All 13 point defects in crystals that contain iridium in the table were calculated in UPET with PET-MAD-S 1.6, and the change in volume per atom and distance to the site's neighbours given are the resulting values.

```
crystal      crystal structure                                             defect  change in volume (%)  mean distance to neighbours (Å)
NiIrSi2                 Pmn2_1                                             25% Cu                 -1.22                           2.5395
V3Ir                     Pm-3n                                           12.5% Ni                 -0.84                           2.6194
ScIr2              cubic Laves                         Hf-doped, cell of 24 atoms                 -0.02                           3.0808
Pt3IrSi2Ge2                 Pm                                           12.5% As                  0.33                           2.7184
LaIn5Ir                 P4/mmm                         Pt-doped, cell of 28 atoms                  0.34                           2.8026
Pt3IrMo4                  Pmm2                                           6.25% Ta                  0.53                           2.7902
PdPt2IrSi4                  Pm                                           6.25% Ge                  0.59                           2.6229
Ni3IrSi4                    Pm                         Ga-doped, cell of 32 atoms                  0.59                           2.5110
PdIr2W                   P-6m2  25% Au, +0.75% biaxial strain in the (0001) plane                  0.68                           2.8069
IrRu5                    P-6m2                                              5% Ag                  0.80                           2.7107
Pt7Ir                     Cmmm                         In-doped, cell of 32 atoms                  0.95                           2.8068
Ti2PtIrSi4                  Pm                         Zr-doped, cell of 32 atoms                  1.19                           2.6705
IrRuO4                    Cmmm                         Nb-doped, cell of 24 atoms                  1.52                           1.9847
```

The change in volume per atom is largest for Nb-doped IrRuO4 and smallest for NiIrSi2 with 25% Cu, at 1.52 % and -1.22 % respectively. Set against each other, the change in volume per atom and the distance to the site's neighbours of these crystals show no clear connection.